Using VASP at the PBE level, I obtained the volume per atom, lattice parameter c and band gap of 6 crystals of space group P-42_1c, as listed below.

| crystal | volume per atom (Å³) | c (Å) | band gap (eV) |
|---|---|---|---|
| Pd4S | 15.191 | 5.6550 | 0.0 |
| Pd4Se | 16.174 | 5.7387 | 0.0 |
| Na3PS4 | 21.921 | 7.1500 | 2.3 |
| Na3SbS4 | 23.984 | 7.3754 | 1.9 |
| Na4SnS4 | 24.502 | 6.9958 | 2.1 |
| Na3PSe4 | 25.129 | 7.4292 | 1.1 |

I find the largest volume per atom for Na3PSe4 (25.129 Å³) and the smallest for Pd4S (15.191 Å³). Crystals with a larger lattice parameter c mostly have a larger volume per atom as well. The tendency does not hold for Na3PS4 and Na4SnS4: although the lattice parameter c of Na3PS4 (7.1500 Å) is larger than that of Na4SnS4 (6.9958 Å), the volume per atom of Na3PS4 (21.921 Å³) is smaller than that of Na4SnS4 (24.502 Å³).

The band gaps here come from PBE, which usually gives smaller values than measurement.